## Fermi velocity, density of states near the Fermi level and mean nearest-neighbour distance in crystals with the fcc structure

With optB88-vdW in SIESTA, we calculate the Fermi velocity, density of states near the Fermi level and mean nearest-neighbour distance of 15 crystals with the fcc structure and list them below.

| crystal | mean Fermi velocity (×10⁵ m/s) | DOS within 0.2 eV of the Fermi level (states/eV per atom) | mean nearest-neighbour distance (Å) |
|---|---|---|---|
| La | 4.402 | 1.78 | 3.702 |
| Pm | 4.509 | 1.38 | 3.603 |
| Hf | 4.718 | 1.48 | 3.143 |
| Li | 7.952 | 0.49 | 3.033 |
| Ta | 5.609 | 1.23 | 2.977 |
| Au | 13.817 | 0.28 | 2.939 |
| Ag | 14.379 | 0.26 | 2.917 |
| Ti | 3.499 | 1.70 | 2.894 |
| Pt | 3.942 | 1.92 | 2.815 |
| Pd | 2.701 | 2.23 | 2.790 |
| Re | 7.310 | 0.89 | 2.770 |
| Ir | 7.646 | 0.97 | 2.748 |
| Ru | 6.640 | 1.14 | 2.703 |
| Cu | 11.421 | 0.29 | 2.548 |
| Ni | 2.818 | 1.68 | 2.477 |

Here the mean nearest-neighbour distance gives no clear guide to the density of states near the Fermi level.